Table of minimum direct gaps for crystals of two elements

I computed the minimum direct gaps of 14 crystals of two elements at the RPBE level with Elk, and the table below summarizes the values. Prior to these calculations, the crystal structures were relaxed with PBEsol. I derived the mean atomic mass from the chemical formula, not from the calculations.

```
crystal    structure  mean atomic mass (u)  minimum direct gap (eV)
TlI        CsCl type                 165.6                      2.0
CsAu       CsCl type                 164.9                      1.4
PbSe       rock salt                 143.1                      0.3
TlBr       CsCl type                 142.1                      1.8
TlCl       CsCl type                 119.9                      2.1
ZnTe          P6_3mc                  96.5                      1.5
AlSb     zinc blende                  74.4                      1.6
InP         wurtzite                  72.9                      0.9
SnC         wurtzite                  65.4                      1.0
SrCl2       fluorite                  52.8                      5.7
GaP      zinc blende                  50.3                      2.0
GaN      zinc blende                  41.9                      1.8
CrSi2         P6_222                  36.1                      0.6
SiC         wurtzite                  20.0                      4.0
```

The minimum direct gaps show no clear dependence on the mean atomic masses in this table. The minimum direct gap shows no steady trend as one element is replaced by the next member of its group (TlCl 2.1 eV, TlBr 1.8 eV, TlI 2.0 eV). I obtain the largest minimum direct gap for SrCl2, with 5.7 eV, and the smallest for PbSe, with 0.3 eV.